## Point defects in crystals that contain silicon and their density of states near the Fermi level, distance to the site's neighbours and change in volume per atom

We ran PBEsol calculations in SIESTA 5.4.2 for 10 point defects in crystals that contain silicon. The table shows the resulting density of states near the Fermi level, distance to the site's neighbours and change in volume per atom.

| crystal | crystal structure | defect | DOS within 0.4 eV of the Fermi level (states/eV per atom) | mean distance to neighbours (Å) | change in volume (%) |
|---|---|---|---|---|---|
| Si3Ge | C2 | 25% Sb | 0.250 | 2.64 | 2.5 |
| BaSi2 | CdI2 type | 25% Sc | 0.339 | 3.03 | -7.0 |
| ZrTiSi2 | Pmn2_1 | 25% Ta | 0.387 | 2.65 | 0.1 |
| Ni3PdSi4 | Pm | 16.7% Pt | 0.298 | 2.60 | 3.3 |
| LaFeSi | P4/nmm | Ni-doped, cell of 24 atoms | 0.780 | 2.35 | -0.1 |
| HfSi2 | Cmcm | 12.5% Ga | 0.183 | 2.71 | 1.0 |
| Hf3Si2 | P4/mbm | 8.33% Zr | 0.665 | 2.76 | 0.3 |
| Si3Sn | Cm | 11.1% Al | 0.100 | 2.49 | -1.2 |
| BaSrSi4 | P2/m | La-doped, cell of 24 atoms | 0.320 | 3.14 | -2.7 |
| PtSi | Pnma | 6.25% Al | 0.229 | 2.64 | 0.1 |

Density of states near the Fermi level and change in volume per atom seem unrelated in this set of crystals. Neither follows the other in a clear way. Ni-doped LaFeSi has the highest density of states near the Fermi level in the table, with 0.780 states/eV per atom. Si3Sn with 11.1% Al has the lowest density of states near the Fermi level, with 0.100 states/eV per atom.